The values in this table are formation energy and volume per atom for 9 crystals of space group Amm2, calculated in VASP 6.6.1 at the PBEsol level.

```
crystal      formation energy (eV/atom)  volume per atom (Å³)
In4AgAu2Sn3                      -0.020                22.757
LaTaCoAu                          0.000                20.180
La2PdPtSi4                       -0.831                19.459
Hf3Ti3Al2Pt                      -0.416                18.147
TaReW                            -0.141                15.868
CuAg6Pt7                         -0.024                15.360
Ta2Nb2WMoP6                      -0.913                15.057
Hf3Nb3B4                         -0.613                13.242
Cu5RhMo2                          0.245                12.771
```

The highest formation energy in the table belongs to Cu5RhMo2 (0.245 eV/atom), and the lowest to Ta2Nb2WMoP6 (-0.913 eV/atom). For these crystals, knowing the volume per atom does not help much in guessing the formation energy. One caveat: whether all of these crystals can be made is not something this kind of calculation answers, and some exist only on paper.